The table lists the mean nearest-neighbour distance, layer spacing and interlayer binding energy of 7 sheets that contain bismuth, calculated with PET-MAD-S 1.6+D3(BJ) in UPET.

| crystal | form | mean nearest-neighbour distance (Å) | layer spacing (Å) | binding energy of the two layers (J/m²) |
|---|---|---|---|---|
| BiSbTe3 | turned 180°, Te over Te | 3.050 | 11.563 | 0.1777 |
| BiSbTe2Se | turned 180°, Te over Te | 3.008 | 11.185 | 0.1885 |
| Bi2Te2Se | parallel, Te over Se | 3.049 | 10.219 | 0.3318 |
| Bi2S3 | parallel, S over S | 2.771 | 10.194 | 0.1564 |
| Bi2Te2S | parallel, Te over S | 3.012 | 10.141 | 0.3273 |
| BiSbTeSe2 | parallel, Se over Te | 2.893 | 9.857 | 0.3491 |
| BiSbS3 | turned 180°, S over Bi | 2.728 | 9.249 | 0.3365 |

BiSbTeSe2 has the highest interlayer binding energy in the table, 0.3491 J/m². The lowest is that of Bi2S3, 0.1564 J/m². A higher interlayer binding energy mostly goes with a smaller layer spacing in these crystals. An exception is BiSbTe2Se: its interlayer binding energy is higher than that of Bi2S3 (0.1885 J/m² against 0.1564 J/m²), yet its layer spacing is larger (11.185 Å against 10.194 Å).